### Calculated effective hole mass and elastic constant C13 of crystals that contain germanium

The table lists 7 crystals that contain germanium. For each, it gives the effective hole mass and elastic constant C13. The values were calculated with PBEsol in GPAW 26.7.0.

```
crystal,structure,hole mass (mₑ),C13 (GPa)
Be2SiGeP4,I-4,0.3,60.66
HfGeO4,I4_1/amd,2.3,148.30
CsGeI2F,P4/mmm,0.1,15.68
HfGeO4,P-42_1m,1.9,160.09
SiGe,R-3m,0.1,36.16
ZnGeN2,R-3m,0.6,98.93
GePbB2O6,R-3,1.6,93.74
```

Among the crystals that contain oxygen, 3 in all, the effective hole mass averaged 1.9 mₑ. The remaining crystals averaged 0.3 mₑ. We saw a tendency in the table. Where the effective hole mass was larger, the elastic constant C13 was mostly higher too. An exception appeared with HfGeO4 (I4_1/amd). Its effective hole mass of 2.3 mₑ exceeded the 1.9 mₑ of HfGeO4 (P-42_1m). Its elastic constant C13 of 148.30 GPa was nonetheless lower than that of HfGeO4 (P-42_1m), which was 160.09 GPa.